**Calculated density of states near the Fermi level and work function for films with (001) faces that contain silver**

Below are 7 films with (001) faces that contain silver. Their density of states near the Fermi level and work function come from calculations with LDA, run in GPAW 26.7.0.

| crystal | crystal structure | film | DOS within 0.2 eV of the Fermi level (states/eV per atom) | work function (eV) |
|---|---|---|---|---|
| CuAgF4(001) | P2_1/c | 10.6 Å | 0.52 | 6.8 |
| ZrTiAg(001) | – | 12 Å, Zr at the surface | 1.11 | 4.4 |
| HfTiAg(001) | – | 12 Å, Hf at the surface | 1.08 | 4.4 |
| Ti2Ag(001) | I4/mmm | 11.9 Å | 1.59 | 4.3 |
| MgAg2(001) | Immm | 8.8 Å | 0.30 | 4.5 |
| AgPtMo2(001) | – | 10 Å, Ag at the surface | 1.08 | 5.2 |
| Ni2CuAg(001) | – | 8 Å, Ag at the surface | 1.05 | 4.7 |

The largest work function in this set belongs to CuAgF4(001), and the smallest work function belongs to Ti2Ag(001). Their values are 6.8 eV and 4.3 eV. Sorting the rows by density of states near the Fermi level reveals a pattern. Crystals whose density of states near the Fermi level is higher tend to have a work function that is smaller, though not in every case. AgPtMo2(001) and MgAg2(001) go against this tendency. AgPtMo2(001) has the higher density of states near the Fermi level of the two (1.08 states/eV per atom and 0.30 states/eV per atom), but its work function of 5.2 eV is larger than that of MgAg2(001), which is 4.5 eV. Of the crystals in the table, 3 contain titanium. These have a mean work function of 4.4 eV. The other crystals have a mean of 5.3 eV.